For 10 crystals of space group C2/m, the effective electron mass, formation energy and effective hole mass were calculated with r2SCAN, using VASP, and are summarised in the table. Mean atomic masses were determined from the formulae and are not outputs of the calculations.

| crystal | electron mass (mₑ) | formation energy (eV/atom) | mean atomic mass (u) | hole mass (mₑ) |
|---|---|---|---|---|
| YSc4AlN6 | 0.3 | -1.94 | 31.65 | 0.394 |
| Sc2AlGa2N5 | 0.5 | -1.20 | 32.64 | 0.595 |
| Nb8Ag2O21 | 1.7 | -2.66 | 41.77 | 2.518 |
| Na2TaO3 | 2.2 | -2.42 | 45.82 | 1.826 |
| YSc2In2N5 | 0.7 | -1.24 | 47.85 | 0.573 |
| Mg2ZnCdSe2S2 | 0.3 | -1.08 | 56.06 | 0.489 |
| RbAuCl3 | 0.3 | -1.21 | 77.76 | 0.591 |
| TaPb2BiO6 | 0.5 | -1.92 | 90.03 | 0.478 |
| KHgS | 0.4 | -0.78 | 90.58 | 1.561 |
| MgSn2Pb3Te6 | 0.2 | -0.49 | 137.41 | 0.127 |

A larger effective hole mass mostly goes with a larger effective electron mass. The tendency does not hold for RbAuCl3 compared with TaPb2BiO6. With effective hole mass values of 0.591 mₑ and 0.478 mₑ, their effective electron masses are 0.3 mₑ and 0.5 mₑ, so the effective electron mass of RbAuCl3 is smaller. Among the 3 crystals that contain oxygen, the effective hole mass averages 1.607 mₑ, against 0.619 mₑ among the others.